Band gap and ionisation energy of films with (010) faces

Each row is one of 8 films with (010) faces, and the columns give its band gap and ionisation energy as calculated with PBE using GPAW 26.7.0. Before these calculations, the structures had been relaxed with a different method, PBEsol.

| crystal | crystal structure | film | band gap (eV) | ionisation energy (eV) |
|---|---|---|---|---|
| AlGaB2N4(010) | Cm | 5.7 Å | 2.5 | 5.352 |
| AlIn2Sb2As(010) | Imm2 | 13.3 Å | 0.6 | 4.409 |
| ZnCd2SeS2(010) | Imm2 | 6.1 Å | 1.7 | 5.522 |
| LiBeBO3(010) | P-1 | 11.9 Å | 4.6 | 5.668 |
| Zn5SeS4(010) | Cm | 7.7 Å | 2.5 | 5.998 |
| NaBiS2(010) | Fdd2 | 11.6 Å | 0.9 | 4.853 |
| Bi3SbTe3S3(010) | Cm | 6.3 Å | 0.9 | 4.767 |
| AlIn5As6(010) | Cm | 12.7 Å | 0.8 | 4.918 |

The highest ionisation energy in the table belongs to Zn5SeS4(010) (5.998 eV), the lowest to AlIn2Sb2As(010) (4.409 eV). Where the band gap is larger, the ionisation energy is usually higher too. An exception is Bi3SbTe3S3(010): its band gap is larger than that of AlIn5As6(010) (0.9 eV against 0.8 eV), yet its ionisation energy is lower (4.767 eV against 4.918 eV). Take the 3 crystals that contain aluminium. Their mean ionisation energy is 4.893 eV, against 5.362 eV for the others.